Here we have 9 crystals that contain ruthenium, and for each one the mean nearest-neighbour distance, density of states near the Fermi level and formation energy were calculated with PBE, using CP2K 2026.2.

| crystal | structure | mean nearest-neighbour distance (Å) | DOS within 0.2 eV of the Fermi level (states/eV per atom) | formation energy (eV/atom) |
|---|---|---|---|---|
| RhRu3 | Cu3Au type | 2.705 | 1.01 | 0.07 |
| IrRu5 | R32 | 2.666 | 0.86 | -0.04 |
| SrPtRu | Imma | 2.831 | 0.78 | -0.25 |
| CoRuSi4 | P4/mmm | 2.339 | 0.46 | -0.31 |
| IrRuSiGe | Pmn2_1 | 2.479 | 0.34 | -0.40 |
| LaPdRuSn2 | I-4m2 | 2.826 | 0.77 | -0.43 |
| Al2NiRu | P4/mmm | 2.563 | 0.36 | -0.68 |
| HfPtRuSi2 | I-4m2 | 2.475 | 0.36 | -0.78 |
| V3RuO6 | R3m | 1.760 | 0.63 | -1.65 |

RhRu3 comes out with the highest formation energy in the table, 0.07 eV/atom, while V3RuO6 has the lowest, -1.65 eV/atom. The density of states near the Fermi level and the formation energy go the same way on the whole, in that the higher the one, the higher the other, as a rule rather than without fail. Compare V3RuO6 with IrRuSiGe. The density of states near the Fermi level is higher for V3RuO6 (0.63 states/eV per atom against 0.34 states/eV per atom), but the formation energy of V3RuO6 is lower (-1.65 eV/atom against -0.40 eV/atom). Another exception shows up when you put LaPdRuSn2 next to CoRuSi4. The density of states near the Fermi level of LaPdRuSn2 is higher, 0.77 states/eV per atom to 0.46 states/eV per atom, while its formation energy is lower, -0.43 eV/atom to -0.31 eV/atom.